### Table: mean nearest-neighbour distance, Fermi velocity and density of states near the Fermi level for crystals of the CsCl type

The table lists mean nearest-neighbour distance, Fermi velocity and density of states near the Fermi level for 15 crystals of the CsCl type, calculated with AM05 in SIESTA. The calculations do not produce the mean atomic mass. The formula determines it.

```
crystal  mean nearest-neighbour distance (Å)  mean atomic mass (u)  mean Fermi velocity (×10⁵ m/s)  DOS within 0.2 eV of the Fermi level (states/eV per atom)
VFe                                    2.460                    53                             2.7                                                        1.3
NiPt                                   2.545                   127                             3.2                                                        1.6
AgRu                                   2.689                   104                             3.6                                                        1.5
LaHg                                   3.318                   170                             3.7                                                        1.3
ScAg                                   2.930                    76                             4.5                                                        0.8
ScAl                                   2.906                    36                             4.6                                                        0.4
ScRu                                   2.745                    73                             5.3                                                        0.9
SrCd                                   3.445                   100                             6.0                                                        0.7
YAu                                    3.060                   143                             6.2                                                        0.6
SrHg                                   3.352                   144                             6.6                                                        0.6
LuAu                                   3.012                   186                             7.2                                                        0.5
AlCu                                   2.560                    45                             8.6                                                        0.3
NaZn                                   3.054                    44                            10.0                                                        0.4
InCu                                   2.801                    89                            10.9                                                        0.4
CuSn                                   2.867                    91                            12.8                                                        0.4
```

Sorting by density of states near the Fermi level roughly reverses the order by Fermi velocity: the higher the density of states near the Fermi level, the lower the Fermi velocity, on the whole. Not every pair follows the rule. The density of states near the Fermi level of SrHg is higher than that of ScAl, 0.6 states/eV per atom against 0.4 states/eV per atom, yet its Fermi velocity, 6.6 ×10⁵ m/s, is higher than that of ScAl, 4.6 ×10⁵ m/s. Crystals that contain copper (3 in the table) average 10.8 ×10⁵ m/s in Fermi velocity, against 5.3 ×10⁵ m/s for the others.